For 6 point defects in crystals that contain potassium, maximum atomic spin moment and gap between filled and empty levels were calculated with PW91 using SIESTA. The results are tabulated below. The calculations use structures relaxed with PBEsol.

```json
[
  {"crystal": "K5NaSb2O8", "crystal structure": "P2", "defect": "12.5% N", "max. spin moment of an atom (μB)": 0.90, "gap between filled and empty levels (eV)": 0.840},
  {"crystal": "KSrCO3F", "crystal structure": "P-6m2", "defect": "P-doped, cell of 42 atoms", "max. spin moment of an atom (μB)": 0.71, "gap between filled and empty levels (eV)": 0.747},
  {"crystal": "KCuO", "crystal structure": "I4/mmm", "defect": "Cu interstitial, cell of 37 atoms", "max. spin moment of an atom (μB)": 0.40, "gap between filled and empty levels (eV)": 0.403},
  {"crystal": "K4ZnAs2", "crystal structure": "R-3m", "defect": "K vacancy (10-fold site), cell of 27 atoms", "max. spin moment of an atom (μB)": 0.13, "gap between filled and empty levels (eV)": 0.000},
  {"crystal": "K6ZnS4", "crystal structure": "P6_3mc", "defect": "12.5% As", "max. spin moment of an atom (μB)": 0.65, "gap between filled and empty levels (eV)": 0.000},
  {"crystal": "K3Ta2NbB2O12", "crystal structure": "Amm2", "defect": "O vacancy (site 4 of 7), cell of 39 atoms", "max. spin moment of an atom (μB)": 0.62, "gap between filled and empty levels (eV)": 0.000}
]
```

In most cases, the maximum atomic spin moment increases as the gap between filled and empty levels does. An exception: the gap between filled and empty levels of the Cu interstitial in KCuO is larger than that of K6ZnS4 with 12.5% As (0.403 eV against 0.000 eV), whereas its maximum atomic spin moment is smaller (0.40 μB against 0.65 μB).